# Band gaps across crystals that contain scandium

We calculate the band gaps of 11 crystals that contain scandium with WC, using FLEUR, and collect the results in the table below. All crystal structures are relaxed beforehand with PBEsol. Only the mean atomic mass derives from the formula itself, not from the calculations.

| crystal | mean atomic mass (u) | band gap (eV) |
|---|---|---|
| Sc3AlN4 (Pm-3m) | 27.2 | 0.316 |
| YSc3Al3N7 (R3m) | 28.8 | 0.208 |
| ScN (rock salt) | 29.5 | 0.000 |
| ScAl3 (Cu3Au type) | 31.5 | 0.000 |
| Y2Sc5N7 (R-3m) | 35.8 | 0.000 |
| ScInO3 (R32) | 41.6 | 2.841 |
| ScInO3 (R3c) | 41.6 | 2.820 |
| YSc2In2N5 (P-1) | 47.8 | 1.417 |
| YScInN3 (Pmmm) | 48.5 | 0.754 |
| ScNi2 (cubic Laves) | 54.1 | 0.000 |
| Sc3ZrRu4 (Im-3m) | 78.8 | 0.000 |

Separating the 4 crystals that contain indium from the rest gives mean values of band gap of 1.958 eV and 0.075 eV, respectively. Knowing the band gap of a crystal here says little about its mean atomic mass.